Listed here are the maximum zone-centre phonon frequency without LO shift, elastic constant C12 and transverse speed of sound of 10 crystals of space group Pm-3m. All values were obtained from PET-OMAD-S calculations run in UPET 0.3.1.

```
crystal   max. phonon at Γ, no LO shift (cm⁻¹)  C12 (GPa)  transverse speed of sound (km/s)
BaB6                                    1090.7      27.88                              5.80
SrB6                                    1184.1       3.86                              5.78
CaB6                                    1256.2      10.96                              5.45
NbV3C4                                   740.0     149.16                              5.15
Sc3InC                                   433.1      43.02                              4.11
Zr3HfCN3                                 560.4      94.64                              4.07
HfNb3CN3                                 543.9     111.40                              4.01
MgNi3C                                   618.9      99.49                              3.36
Lu3TlC                                   388.8      35.80                              2.36
Lu3InP                                   392.1      14.48                              2.08
```

In terms of maximum zone-centre phonon frequency without LO shift, CaB6 comes out on top with 1256.2 cm⁻¹, and Lu3TlC at the bottom with 388.8 cm⁻¹. On the whole, transverse speed of sound increases along with maximum zone-centre phonon frequency without LO shift: where the maximum zone-centre phonon frequency without LO shift is higher, the transverse speed of sound is usually higher too. A counterexample is given by MgNi3C and Sc3InC. Although MgNi3C has the higher maximum zone-centre phonon frequency without LO shift (618.9 cm⁻¹ against 433.1 cm⁻¹), a lower transverse speed of sound is obtained for it (3.36 km/s against 4.11 km/s).